Here you will find 11 crystals that contain gallium, each with its Debye temperature, Young's modulus, maximum zone-centre phonon frequency without LO shift and elastic constant C44. None of these values are measured. They come from MACE-MPA-0 calculations run in MACE.

```
crystal	structure	elastic Debye temperature (K)	Young's modulus (GPa)	max. phonon at Γ, no LO shift (cm⁻¹)	C44 (GPa)
GdGaGe	P-6m2	288.6	114	258.62	65.19
Li4ZnGaAg2	R3m	269.8	54	361.93	17.39
GaFe2Si	P-6m2	478.9	191	363.87	69.52
AlGa2P3	I-4m2	423.2	109	428.80	54.88
ScGa3O6	P-3m1	565.9	198	652.81	97.41
Y2GaInS6	P-6m2	238.6	45	343.44	29.80
VGaO3	R3c	543.5	182	717.32	58.58
Li3NbGa3O8	R-3m	468.9	118	599.40	24.02
Al2Ga3InAs3N3	P31m	337.2	93	475.76	35.50
Sc2GaInO6	P-3m1	422.5	115	587.64	64.26
Mg2Ga3InO8	R-3m	542.3	183	631.57	62.76
```

As a rule, the maximum zone-centre phonon frequency without LO shift is higher where the Debye temperature is higher. This is a tendency, not a strict law. GaFe2Si and Sc2GaInO6 go against this tendency. GaFe2Si has the higher Debye temperature of the two (478.9 K against 422.5 K), yet its maximum zone-centre phonon frequency without LO shift (363.87 cm⁻¹) is lower than that of Sc2GaInO6 (587.64 cm⁻¹).

The 5 crystals that contain oxygen have a mean maximum zone-centre phonon frequency without LO shift of 637.75 cm⁻¹. The others have a mean of 372.07 cm⁻¹. Of the crystals listed, VGaO3 has the highest maximum zone-centre phonon frequency without LO shift (717.32 cm⁻¹) and GdGaGe the lowest (258.62 cm⁻¹).